Listed below are the surface energy and mean nearest-neighbour distance of 8 films that contain cobalt. None of the values is taken from experiment: each was calculated with PBE, with Quantum ESPRESSO 7.5 used for the runs.

| crystal | crystal structure | film | surface energy (J/m²) | mean nearest-neighbour distance (Å) |
|---|---|---|---|---|
| CoNiSi2(010) | Pmc2_1 | 17.5 Å | 2.882 | 2.26 |
| Co2NiSi6(101) | I4/mmm | 7.4 Å | 1.562 | 2.30 |
| CoNiIrSi6(100) | I4mm | 3.9 Å | 1.355 | 2.32 |
| CoNiAs2(11-20) | P-3m1 | 3.6 Å | 0.540 | 2.32 |
| CoRuSi2(100) | P2_1 | 4.6 Å | 2.415 | 2.33 |
| MnCoAs2(100) | Pmn2_1 | 5.2 Å | 1.141 | 2.34 |
| CdCo2Si(110) | P4/mmm | 7.9 Å | 1.543 | 2.42 |
| FeCo2(0001) | CdI2 type | 12.3 Å | 2.237 | 2.49 |

If the crystals are sorted by surface energy, the values of mean nearest-neighbour distance show no recognisable trend. The surface energy ranges from 0.540 J/m² for CoNiAs2(11-20) to 2.882 J/m² for CoNiSi2(010). A mean surface energy of 1.951 J/m² is obtained for the 5 crystals that contain silicon, and one of 1.306 J/m² for the rest.